Listed are 12 bismuth-doped crystals that contain tin with their distance to the site's neighbours and change in volume per atom, as calculated in VASP with PBE.

| crystal | crystal structure | defect | mean distance to neighbours (Å) | change in volume (%) |
|---|---|---|---|---|
| SiGeSn2O8 | Cmmm | Bi-doped, cell of 24 atoms | 2.1856 | 3.68 |
| Si6Ge5Sn | Cm | Bi-doped, cell of 24 atoms | 2.7273 | 3.48 |
| GeSnO4 | Cmmm | Bi-doped, cell of 24 atoms | 2.1902 | 6.91 |
| SnPbSe2 | R-3m | Bi-doped, cell of 28 atoms | 3.0193 | -0.08 |
| Sn2SeS3 | Ima2 | Bi-doped, cell of 24 atoms | 2.8085 | 1.90 |
| Au5Sn | R32 | Bi-doped, cell of 24 atoms | 3.0571 | 1.27 |
| Ba2TaSnO6 | P4/mmm | Bi-doped, cell of 40 atoms | 2.3117 | 3.36 |
| HfSn3S8 | R-3m | Bi-doped, cell of 24 atoms | 2.7471 | 2.20 |
| SrSnO3 | cubic perovskite | Bi-doped, cell of 40 atoms | 2.1287 | 2.77 |
| Si4Ge5Sn2C | Cm | Bi-doped, cell of 24 atoms | 2.4018 | 1.45 |
| SnSe2 | I4_1/amd | Bi-doped, cell of 24 atoms | 2.9071 | 1.30 |
| SiGeSn | P3m1 | Bi-doped, cell of 36 atoms | 2.7879 | 2.09 |

In most pairs of crystals, the one with the larger distance to the site's neighbours had the smaller change in volume per atom. Against this tendency, Bi-doped Si6Ge5Sn had a larger distance to the site's neighbours than Bi-doped SrSnO3 (2.7273 Å and 2.1287 Å) but a larger change in volume per atom (3.48 % and 2.77 %). Averaged over the 4 crystals that contain oxygen, the change in volume per atom was 4.18 %. For the rest it was 1.70 %.